Computed values: effective hole mass and band gap of crystals that contain cadmium

The table below lists the effective hole mass and band gap of 7 crystals that contain cadmium, all calculated with r2SCAN in VASP. Before these calculations, the crystal structures had been relaxed with PBEsol.

```json
[
  {"crystal": "Cd2PI", "structure": "R3m", "hole mass (mₑ)": 0.175, "band gap (eV)": 0.5},
  {"crystal": "GaInCdSe4", "structure": "I-4", "hole mass (mₑ)": 0.317, "band gap (eV)": 1.6},
  {"crystal": "CdPbTeSe", "structure": "P3m1", "hole mass (mₑ)": 0.519, "band gap (eV)": 0.9},
  {"crystal": "Mg2ZnCdS4", "structure": "Cm", "hole mass (mₑ)": 0.580, "band gap (eV)": 2.7},
  {"crystal": "Zn2In2CdO6", "structure": "R3m", "hole mass (mₑ)": 0.803, "band gap (eV)": 0.7},
  {"crystal": "Mg2CdC3N6", "structure": "C2/m", "hole mass (mₑ)": 1.033, "band gap (eV)": 3.4},
  {"crystal": "MgCdF4", "structure": "P4/mmm", "hole mass (mₑ)": 2.042, "band gap (eV)": 4.7}
]
```

As a general pattern, the band gap tends to be larger where the effective hole mass is larger. Some crystals may not follow it. Not every pair follows it. Compare Zn2In2CdO6 and GaInCdSe4: the effective hole mass of Zn2In2CdO6 is 0.803 mₑ, that of GaInCdSe4 is 0.317 mₑ, but for the band gap we find 0.7 eV for Zn2In2CdO6 and 1.6 eV for GaInCdSe4, so the band gap of Zn2In2CdO6 is smaller. Looking down the column, MgCdF4 has the largest band gap in the table (4.7 eV), while Cd2PI has the smallest (0.5 eV).